### Crystals of three elements: volume per atom and bulk modulus

The volume per atom and bulk modulus given here for 10 crystals of three elements come from PBE calculations in VASP.

```
crystal	volume per atom (Å³)	bulk modulus (GPa)
Nb4C3N (Pm-3m)	11.135	303.7
TaCo2Ir (P4/mmm)	13.138	270.7
HfGeO4 (I-4m2)	12.615	172.3
HfGeN2 (R-3m)	12.892	161.2
LiMgPd2 (Heusler)	14.840	84.9
Al4GaP5 (I-4m2)	20.864	81.5
In2AsP (R3m)	28.009	53.5
Zn2TeS (R3m)	24.735	52.5
Hg3SeS2 (P3m1)	28.261	47.1
KSrBr3 (P4/mbm)	39.961	17.2
```

Where the volume per atom is larger, the bulk modulus is mostly lower. TaCo2Ir and HfGeO4 run against the tendency. TaCo2Ir has the larger volume per atom, 13.138 Å³ against 12.615 Å³, yet the higher bulk modulus, 270.7 GPa against 172.3 GPa. Of these crystals, Nb4C3N has the highest bulk modulus, at 303.7 GPa, and KSrBr3 the lowest bulk modulus, at 17.2 GPa.